Here are 8 crystals of space group Fm-3c. Their maximum atomic spin moment and lattice parameter a were calculated with PBE in VASP 6.6.1. Only the mean atomic mass is not a calculated value. It follows from the formula.

<table>
<tr><th>crystal</th><th>max. spin moment of an atom (μB)</th><th>mean atomic mass (u)</th><th>a (Å)</th></tr>
<tr><td>CsZnFe12</td><td>2.6</td><td>62.03</td><td>11.77</td></tr>
<tr><td>LaZnNi12</td><td>0.4</td><td>64.90</td><td>11.28</td></tr>
<tr><td>LaNiCu12</td><td>0.0</td><td>68.58</td><td>11.59</td></tr>
<tr><td>LaCoCu12</td><td>0.9</td><td>68.60</td><td>11.59</td></tr>
<tr><td>SrMn12Fe</td><td>0.0</td><td>57.34</td><td>11.19</td></tr>
<tr><td>LaMn12Be</td><td>0.0</td><td>57.66</td><td>11.13</td></tr>
<tr><td>LaMn12Fe</td><td>0.0</td><td>61.00</td><td>11.19</td></tr>
<tr><td>LuNiAu12</td><td>0.0</td><td>185.52</td><td>12.96</td></tr>
</table>

Where the mean atomic mass is higher, the lattice parameter a is mostly larger as well. LaNiCu12 breaks the pattern relative to CsZnFe12, with a higher mean atomic mass (68.58 u vs 62.03 u) but a smaller lattice parameter a (11.59 Å vs 11.77 Å). LuNiAu12 has the largest lattice parameter a (12.96 Å), LaMn12Be the smallest (11.13 Å).